**Results for sheets that contain hafnium: ionisation energy, electron affinity and minimum direct gap**

The table below lists the ionisation energy, electron affinity and minimum direct gap of 12 sheets that contain hafnium. All values were calculated with LDA in GPAW. The calculations start from structures that were relaxed earlier with PBE+D3(BJ).

| crystal | form | ionisation energy (eV) | electron affinity (eV) | minimum direct gap (eV) |
|---|---|---|---|---|
| LiHf2CuSe5 | 2 layers | 4.82 | 4.56 | 0.3 |
| Zr2HfSe6 | single layer | 5.64 | 5.41 | 0.4 |
| ZrHfSe3S | single layer | 5.85 | 5.42 | 0.5 |
| Hf4Se3S5 | 2 layers | 6.08 | 5.51 | 0.6 |
| ZrHf2Se3S3 | single layer | 5.92 | 5.43 | 0.6 |
| HfSn2Se6 | single layer | 6.03 | 5.85 | 0.7 |
| Hf3Se2S4 | single layer | 6.01 | 5.42 | 0.7 |
| ZrHfS4 | 3 layers | 6.49 | 5.63 | 0.9 |
| Zr3HfS8 | single layer | 6.55 | 5.58 | 1.0 |
| HfS3 | single layer | 6.06 | 5.17 | 1.0 |
| HfSe2 | parallel, Se over a deeper Se | 5.64 | 5.40 | 1.2 |
| HfS2 | 5 layers | 6.40 | 5.55 | 1.7 |

At 5.85 eV, the electron affinity of HfSn2Se6 is the largest in this set, while LiHf2CuSe5 has the smallest electron affinity, 4.56 eV. As a general tendency, the ionisation energy and the electron affinity rise together: crystals whose ionisation energy is higher usually have a larger electron affinity. ZrHfSe3S and HfS3 are one counterexample. The ionisation energy of HfS3 (6.06 eV) is higher than that of ZrHfSe3S (5.85 eV), but the electron affinity of HfS3 (5.17 eV) is smaller than that of ZrHfSe3S (5.42 eV).